The table below lists 7 sheets that contain boron. For each crystal it gives the ionisation energy and band gap. All values were calculated with HSE06 in Quantum ESPRESSO 7.5. All structures had been relaxed in advance. That relaxation used PBEsol, a different method.

```
crystal  ionisation energy (eV)  band gap (eV)
BP                          5.4           1.34
AlBP2                       5.7           2.27
Al3BN4                      6.1           4.03
AlB2N3                      6.2           4.80
AlBN2                       6.2           4.53
AlB3N4                      6.3           5.08
BN                          6.6           5.63
```

The band gap and the ionisation energy tend to move together. Where the band gap is larger, the ionisation energy is usually higher too. A few crystals may not follow this. The ionisation energy is highest for BN. Its value is 6.6 eV. The ionisation energy is lowest for BP. Its value is 5.4 eV.